**The elastic constant C33, product of resistivity and mean free path, elastic constant C12 and transverse speed of sound of crystals that contain gold, as calculated**

The table lists elastic constant C33, product of resistivity and mean free path, elastic constant C12 and transverse speed of sound for 9 crystals that contain gold. I calculated every value with PBEsol, running VASP.

| crystal | structure | C33 (GPa) | resistivity × mean free path (×10⁻¹⁶ Ω m²) | C12 (GPa) | transverse speed of sound (km/s) |
|---|---|---|---|---|---|
| SrGa2Au3 | P6/mmm | 165 | 13.603 | 63.5 | 1.61 |
| AuSn | NiAs type | 169 | 10.902 | 83.1 | 1.42 |
| Ag2AuSn | P-3m1 | 149 | 8.745 | 85.0 | 1.38 |
| CdAg2Au | P-3m1 | 182 | 10.330 | 108.8 | 1.52 |
| In2AuPd2 | P3m1 | 247 | 11.004 | 112.1 | 1.56 |
| In2Ni2Au | P3m1 | 260 | 10.132 | 112.7 | 1.99 |
| InAu2Pd | I-4m2 | 175 | 8.972 | 142.5 | 1.35 |
| InAu2Pd | P4/mmm | 182 | 9.542 | 145.3 | 1.43 |
| AuRu | WC type | 340 | 5.438 | 228.0 | 1.98 |

SrGa2Au3 has the largest product of resistivity and mean free path in the table, at 13.603 ×10⁻¹⁶ Ω m², and AuRu the smallest, at 5.438 ×10⁻¹⁶ Ω m². There is a tendency for a higher elastic constant C12 to come with a smaller product of resistivity and mean free path. Against this, In2Ni2Au has a higher elastic constant C12 than Ag2AuSn (112.7 GPa against 85.0 GPa), while its product of resistivity and mean free path is larger: 10.132 ×10⁻¹⁶ Ω m² against 8.745 ×10⁻¹⁶ Ω m².